Computed band gap and effective electron mass for a set of crystals that contain sulfur

This entry collects band gap and effective electron mass for 17 crystals that contain sulfur. The values come from WC calculations carried out in FLEUR MaX-R8.1. The geometries come from an earlier relaxation with PBEsol. The mean atomic mass is not a calculated result but follows directly from the formula.

```
crystal            band gap (eV)  electron mass (mₑ)  mean atomic mass (u)
NaLiS2 (P6_3/mmc)          0.853                0.37                  23.5
BaS (rock salt)            2.042                0.43                  84.7
Zn2Cd2SeS3 (P3m1)          0.680                0.11                  66.3
MgZn3Se2S2 (P3m1)          1.659                0.15                  55.3
MgZn2SeS2 (P3m1)           1.697                0.16                  49.7
CdS (wurtzite)             1.060                0.12                  72.2
CsKS (P4/nmm)              2.388                0.30                  68.0
MgCdHgS3 (P3m1)            0.666                0.10                  72.2
Na8SeS3 (Pm-3m)            2.308                0.27                  29.9
MgS (wurtzite)             3.303                0.25                  28.2
AlInS3 (P6_3/mmc)          1.102                0.14                  47.6
ZnCdSeS (R3m)              1.027                0.10                  72.2
MgCdSeS (R3m)              1.559                0.15                  61.9
BeCdSeS (R3m)              1.822                0.18                  58.1
MgZnHgS3 (P3m1)            0.794                0.12                  64.4
KYS2 (R-3m)                2.181                0.55                  48.0
NaLiS2 (P3m1)              1.105                0.49                  23.5
```

As a rule, though not always, a larger band gap comes with a larger effective electron mass. The tendency does not hold for MgZn3Se2S2 and NaLiS2 (P6_3/mmc). Although MgZn3Se2S2 has a larger band gap (1.659 eV, against 0.853 eV for NaLiS2 (P6_3/mmc)), its effective electron mass of 0.15 mₑ is smaller than the 0.37 mₑ of NaLiS2 (P6_3/mmc). With nearly identical band gap (1.102 eV for AlInS3, 1.105 eV for NaLiS2 (P3m1)), the two crystals still show a clear difference in effective electron mass: 0.14 mₑ and 0.49 mₑ respectively. Averaged over the 3 crystals that contain sodium, the effective electron mass is 0.38 mₑ, compared with 0.20 mₑ for the others. As is usual for WC, the calculated band gaps are likely to be smaller than those measured.